This memo collects calculated lattice parameter a and density for 8 crystals with the cubic perovskite structure. The calculations were run with PET-MAD-S 1.6+D3(BJ) in UPET. Unlike the other columns, the mean atomic mass comes from the formula alone, not from the calculations.

| crystal | mean atomic mass (u) | a (Å) | density (g/cm³) |
|---|---|---|---|
| CsSnI3 | 126.5 | 6.171 | 4.5 |
| SrZrO3 | 45.4 | 4.132 | 5.3 |
| SrHfO3 | 62.8 | 4.105 | 7.5 |
| SrSnO3 | 50.9 | 4.050 | 6.4 |
| BaTiO3 | 46.6 | 3.981 | 6.1 |
| PbTiO3 | 60.6 | 3.921 | 8.3 |
| SrTiO3 | 36.7 | 3.893 | 5.2 |
| CaTiO3 | 27.2 | 3.838 | 4.0 |

In most cases, a higher mean atomic mass goes together with a larger lattice parameter a. One exception: PbTiO3 has a higher mean atomic mass than SrZrO3 (60.6 u against 45.4 u), while the lattice parameter a of PbTiO3 is smaller (3.921 Å against 4.132 Å). Taking the 4 crystals that contain titanium as one group, their mean lattice parameter a is 3.908 Å. The remaining crystals have a mean of 4.614 Å.